Exercise: comparing formation energy, mean nearest-neighbour distance and density across crystals that contain gallium

Using PBEsol+SOC as implemented in the unnamed plane-wave code, the formation energy, mean nearest-neighbour distance and density were calculated for 6 crystals that contain gallium. The results are shown below. Keep in mind that the mean atomic mass needs no calculation of this kind, since the formula alone fixes it.

```
crystal          formation energy (eV/atom)  mean nearest-neighbour distance (Å)  mean atomic mass (u)  density (g/cm³)
GaAuTe2 (I-42d)                       -0.16                               2.6652                 130.5             7.36
GaAuS2 (I-42d)                        -0.37                               2.3408                  82.7             6.65
GaGe (I-4m2)                           0.10                               2.6439                  71.2             6.52
GaInAs2 (P-4m2)                       -0.24                               2.5117                  83.6             5.48
GaInAs2 (P3m1)                        -0.22                               2.5013                  83.6             5.47
AgGaS2 (I-42d)                        -0.53                               2.3416                  60.4             4.79
```

Crystals with a higher formation energy mostly have a larger mean nearest-neighbour distance as well. Check GaAuS2 and AgGaS2 for yourself. GaAuS2 has the higher formation energy (-0.37 eV/atom, against -0.53 eV/atom for AgGaS2), yet its mean nearest-neighbour distance (2.3408 Å) is smaller than that of AgGaS2 (2.3416 Å). Looking down the formation energy column, the largest value belongs to GaGe (0.10 eV/atom) and the smallest to AgGaS2 (-0.53 eV/atom).